# Crystals of four elements: longitudinal speed of sound, volume per atom and shear modulus

This table covers 11 crystals of four elements. Its columns give the longitudinal speed of sound, volume per atom and shear modulus. The numbers come from PET-OMat-S calculations run in UPET 0.3.1.

| crystal | structure | longitudinal speed of sound (km/s) | volume per atom (Å³) | shear modulus (GPa) |
|---|---|---|---|---|
| MgMnTeSe | Pmm2 | 3.783 | 29.52 | 12.41 |
| Cd2HgTe2S | P3m1 | 3.075 | 32.97 | 14.06 |
| GaAuAsP | Pmm2 | 3.601 | 22.57 | 15.60 |
| CdPb3Se2S2 | R3m | 3.195 | 26.84 | 18.34 |
| Zn2Cd2Se3S | Fmm2 | 3.984 | 25.68 | 21.36 |
| Sc4MnZnSe8 | F-43m | 4.482 | 24.54 | 22.81 |
| AlInSbAs | P3m1 | 4.201 | 29.73 | 25.89 |
| Ga3InSb2As2 | P3m1 | 4.031 | 28.41 | 28.10 |
| Ca3Ag3BiP2 | P-6 | 4.031 | 22.51 | 30.19 |
| Sr2MnFeO6 | P4/mmm | 6.658 | 11.81 | 85.76 |
| HfNb2CN2 | P3m1 | 6.719 | 11.46 | 131.20 |

The shear modulus and the longitudinal speed of sound tend to move together. Where the shear modulus is higher, the longitudinal speed of sound is usually higher too. A few crystals may not follow this. Not every crystal follows this trend. Compare Ca3Ag3BiP2 with Sc4MnZnSe8. Ca3Ag3BiP2 has the higher shear modulus of the two, 30.19 GPa against 22.81 GPa. Yet its longitudinal speed of sound is lower, 4.031 km/s against 4.482 km/s.